Computed values for crystals of space group P-62m that contain germanium: density of states near the Fermi level, volume per atom and density

The table covers 15 crystals of space group P-62m that contain germanium. Its columns give the density of states near the Fermi level, volume per atom and density, as calculated with PBE in VASP.

```json
[
  {"crystal": "NiPdGe", "DOS within 0.2 eV of the Fermi level (states/eV per atom)": 0.32, "volume per atom (Å³)": 13.793, "density (g/cm³)": 9.54},
  {"crystal": "TiWGe", "DOS within 0.2 eV of the Fermi level (states/eV per atom)": 0.88, "volume per atom (Å³)": 15.920, "density (g/cm³)": 10.58},
  {"crystal": "Ti3Ir3Si2Ge", "DOS within 0.2 eV of the Fermi level (states/eV per atom)": 0.70, "volume per atom (Å³)": 15.028, "density (g/cm³)": 10.42},
  {"crystal": "Zr3Ag4Ge2", "DOS within 0.2 eV of the Fermi level (states/eV per atom)": 0.46, "volume per atom (Å³)": 18.859, "density (g/cm³)": 8.32},
  {"crystal": "Co6Si2Ge", "DOS within 0.2 eV of the Fermi level (states/eV per atom)": 0.87, "volume per atom (Å³)": 11.645, "density (g/cm³)": 7.64},
  {"crystal": "TiPdGe", "DOS within 0.2 eV of the Fermi level (states/eV per atom)": 0.50, "volume per atom (Å³)": 15.863, "density (g/cm³)": 7.92},
  {"crystal": "CoMoGe", "DOS within 0.2 eV of the Fermi level (states/eV per atom)": 0.92, "volume per atom (Å³)": 13.630, "density (g/cm³)": 9.24},
  {"crystal": "CaAgGe", "DOS within 0.2 eV of the Fermi level (states/eV per atom)": 0.55, "volume per atom (Å³)": 21.936, "density (g/cm³)": 5.57},
  {"crystal": "HfFeGe", "DOS within 0.2 eV of the Fermi level (states/eV per atom)": 0.66, "volume per atom (Å³)": 15.364, "density (g/cm³)": 11.06},
  {"crystal": "PdIrGe", "DOS within 0.2 eV of the Fermi level (states/eV per atom)": 0.65, "volume per atom (Å³)": 15.447, "density (g/cm³)": 13.30},
  {"crystal": "Pd6Si2Ge", "DOS within 0.2 eV of the Fermi level (states/eV per atom)": 0.24, "volume per atom (Å³)": 14.808, "density (g/cm³)": 9.56},
  {"crystal": "PdMoGe", "DOS within 0.2 eV of the Fermi level (states/eV per atom)": 0.87, "volume per atom (Å³)": 15.456, "density (g/cm³)": 9.85},
  {"crystal": "Zr3Co3Si2Ge", "DOS within 0.2 eV of the Fermi level (states/eV per atom)": 0.69, "volume per atom (Å³)": 15.114, "density (g/cm³)": 7.07},
  {"crystal": "Ti3Pd3Si2Ge", "DOS within 0.2 eV of the Fermi level (states/eV per atom)": 0.54, "volume per atom (Å³)": 15.346, "density (g/cm³)": 7.11},
  {"crystal": "Pd6SiGe2", "DOS within 0.2 eV of the Fermi level (states/eV per atom)": 0.26, "volume per atom (Å³)": 15.056, "density (g/cm³)": 9.95}
]
```

Knowing the density of states near the Fermi level of a crystal in this table says little about its volume per atom. TiWGe and Co6Si2Ge show how the volume per atom can differ at a similar density of states near the Fermi level. The density of states near the Fermi level is 0.88 states/eV per atom and 0.87 states/eV per atom. The volume per atom is 15.920 Å³ and 11.645 Å³. CaAgGe has the largest volume per atom in the table (21.936 Å³). The smallest belongs to Co6Si2Ge (11.645 Å³).